Computed lattice parameter a, density and elastic constant C11 for crystals of space group P3m1 that contain tellurium

All values in the table were calculated with PBE+D3(BJ) using VASP. They cover the lattice parameter a, density and elastic constant C11 of 6 crystals of space group P3m1 that contain tellurium.

```
crystal	a (Å)	density (g/cm³)	C11 (GPa)
SnTeSe	4.1319	6.65	78.70
LaScTe3	4.5648	4.97	37.14
Al4TeSeS2	3.7245	3.24	95.59
HgPb2TeS2	4.8822	7.40	63.64
GaIn3Te4	4.2501	5.65	53.89
Nb2TeS3	3.3777	5.62	139.12
```

HgPb2TeS2 marks the upper end of the lattice parameter a range with 4.8822 Å, and Nb2TeS3 the lower end with 3.3777 Å. Across the table, the lattice parameter a largely falls as the elastic constant C11 rises. HgPb2TeS2 and LaScTe3 do not follow this: HgPb2TeS2 has the higher elastic constant C11 (63.64 GPa against 37.14 GPa), but its lattice parameter a is larger (4.8822 Å against 4.5648 Å).